Crystals that contain phosphorus: estimated Vickers hardness and Debye temperature

For 12 crystals that contain phosphorus, the table gives the estimated Vickers hardness and Debye temperature that GFN1-xTB calculations in tblite yield.

```
crystal      structure  estimated Vickers hardness (GPa)  elastic Debye temperature (K)
AlGa3SbAs2P         Cm                              4.06                         277.59
B5SbAs2P2        I-4m2                             17.77                         683.19
GaIn2P3           P3m1                              4.47                         297.22
AlGa3SbP3         Amm2                              5.04                         335.27
AlGaInP3            Cm                              5.13                         356.18
Al2In3P5           R3m                              4.25                         313.74
Al4GaAsP4          I-4                              5.50                         422.53
AlInP2           I-42d                              4.64                         340.05
Al3AsP2          P-4m2                              5.26                         420.52
Al3Ga3As5P          Cm                              4.59                         313.85
Al3GaP4             Pm                              5.51                         441.98
GaInAsP          P-4m2                              3.96                         265.14
```

As a rule, the estimated Vickers hardness is higher where the Debye temperature is higher. Al2In3P5 runs against this tendency: its Debye temperature is higher than that of GaIn2P3 (313.74 K against 297.22 K), yet its estimated Vickers hardness is lower (4.25 GPa against 4.47 GPa). If we average over the 3 crystals that contain antimony, we obtain an estimated Vickers hardness of 8.96 GPa. The remaining crystals give 4.81 GPa.